In the table below, 6 crystals of space group Pm-3m that contain nitrogen are listed together with their longitudinal speed of sound, transverse speed of sound and Poisson's ratio, which were calculated with BEEF-vdW using VASP.

```
crystal,longitudinal speed of sound (km/s),transverse speed of sound (km/s),Poisson's ratio
Ti4C3N,10.17,6.251,0.197
Ti3CrN4,9.39,5.545,0.232
TiCr3N4,8.77,5.275,0.216
MgHf3N4,6.57,4.000,0.205
Hf3CuN4,6.01,3.404,0.264
Hf3CdN4,5.90,3.397,0.252
```

The lowest longitudinal speed of sound is obtained for Hf3CdN4, with 5.90 km/s, and the highest for Ti4C3N, with 10.17 km/s. The order of the crystals by transverse speed of sound is identical to their order by longitudinal speed of sound, without exception. The mean longitudinal speed of sound is 9.44 km/s among the 3 crystals that contain titanium and 6.16 km/s among those that do not.